We ran PBEsol calculations in the unnamed code on 11 point defects in crystals that contain tantalum and collected their defect formation energy and outward shift of the neighbours in the table below.

\begin{tabular}{lrrrr}
\hline
crystal & crystal structure & defect & defect formation energy (eV) & mean outward shift of neighbours (Å) \\
\hline
KLiTa2O6 & R3 & Ta vacancy (site 1 of 2), cell of 29 atoms & 16.74 & 0.372 \\
Ta8W & I4/mmm & W-on-Ta antisite (14-fold site), cell of 27 atoms & -0.09 & -0.015 \\
TaCo2Ir & P4/mmm & Ir vacancy, cell of 31 atoms & 3.08 & -0.032 \\
TaNbAl6 & Cmmm & Ta-on-Al antisite (site 2 of 3), cell of 32 atoms & 1.70 & 0.001 \\
TaV2MoC4 & C2/m & Mo-on-V antisite, cell of 32 atoms & 1.13 & 0.047 \\
ZrTaCu & I4mm & Zr-on-Cu antisite, cell of 27 atoms & 1.42 & 0.072 \\
TaWMoP3 & P3m1 & W vacancy, cell of 23 atoms & 2.19 & -0.083 \\
Ta3W2 & Fmmm & W vacancy, cell of 34 atoms & 4.06 & -0.031 \\
HfTa2Nb3N6 & Amm2 & Ta-on-Nb antisite (site 2 of 3), cell of 24 atoms & 0.10 & -0.013 \\
TaNb7As2P6 & Cm & Nb vacancy (site 2 of 7), cell of 31 atoms & 4.52 & -0.064 \\
ScZrTaO6 & P4\_2nm & Sc-on-Zr antisite, cell of 36 atoms & 2.20 & 0.012 \\
\hline
\end{tabular}

No crystal in the table has a defect formation energy above that of the Ta vacancy in KLiTa2O6 (16.74 eV) or below that of the W-on-Ta antisite in Ta8W (-0.09 eV). Knowing the outward shift of the neighbours of a crystal here does not tell you much about its defect formation energy.

The defect energies refer to neutral defects, with atoms exchanged with the pure elements.